# Properties of crystals of space group I4mm that contain phosphorus: densities

The following entries cover 14 crystals of space group I4mm that contain phosphorus. Their densities are calculated values, obtained with PBEsol in VASP 6.6.1. The mean atomic mass is not a calculated result but follows directly from the formula.

```
crystal       mean atomic mass (u)  density (g/cm³)
Li2PCN                          14              1.3
SrPCl                           51              3.0
K4Mg4Sb3P                       54              3.0
Li4Fe4SbAsP2                    42              5.0
Sr4BiSb4P3                      95              5.3
CaFe2AsP                        52              5.8
In6BAs2P5                       72              5.8
BaCu2AsP                        74              6.4
BaFe2AsP                        71              6.5
CaRu2AsP                        70              6.9
BaAg2AsP                        92              7.0
Ba4Pd8Sb4PN3                    98              7.7
Ta2V2Si4As3P                    69              7.8
BaAu2AsP                       127              9.7
```

The density is highest for BaAu2AsP and lowest for Li2PCN, the two values being 9.7 g/cm³ and 1.3 g/cm³. There is a general tendency for the density to be higher in crystals with a higher mean atomic mass. The tendency does not hold for Sr4BiSb4P3 and Ta2V2Si4As3P. With a mean atomic mass of 95 u, Sr4BiSb4P3 exceeds Ta2V2Si4As3P (69 u), while its density of 5.3 g/cm³ is lower than the 7.8 g/cm³ of Ta2V2Si4As3P. That Sr4BiSb4P3 is less dense than Ta2V2Si4As3P while having heavier atoms is explained entirely by the greater room its atoms occupy, 29.940 Å³ per atom compared with 14.696 Å³. Density is mean atomic mass over volume per atom.